Table of transverse speed of sound, maximum zone-centre phonon frequency without LO shift, shear modulus and elastic constant C44 for crystals that contain copper

Below are 9 crystals that contain copper. The transverse speed of sound, maximum zone-centre phonon frequency without LO shift, shear modulus and elastic constant C44 in the table come from PET-OMAD-S calculations run in UPET.

| crystal | transverse speed of sound (km/s) | max. phonon at Γ, no LO shift (cm⁻¹) | shear modulus (GPa) | C44 (GPa) |
|---|---|---|---|---|
| Cu2Ag2TeSe (P4mm) | 0.9 | 160.92 | 7 | 0.7 |
| CuI (zinc blende) | 1.6 | 143.57 | 15 | 22.6 |
| Ba2CuBrO2 (R-3m) | 1.6 | 639.71 | 13 | 10.7 |
| Cu5PdSn6 (P-3m1) | 2.0 | 231.73 | 35 | 48.0 |
| TiZnCuAgS4 (I-4) | 2.1 | 404.30 | 20 | 26.2 |
| Cu2AgIr (P3m1) | 2.2 | 244.62 | 64 | 45.4 |
| CuAsS2 (P3m1) | 2.4 | 365.53 | 27 | 23.1 |
| AlCuPt2 (P4/mmm) | 2.4 | 259.66 | 85 | 96.0 |
| ScCu (CsCl type) | 2.7 | 194.84 | 41 | 54.0 |

There is a tendency for the elastic constant C44 to be higher where the shear modulus is higher. An exception to this is Cu2AgIr compared with Cu5PdSn6. Its shear modulus is higher (64 GPa against 35 GPa), and still its elastic constant C44 (45.4 GPa) is lower than that of Cu5PdSn6 (48.0 GPa).

Calculations of this kind do not show whether all of these crystals can be made, and some of them exist only on paper.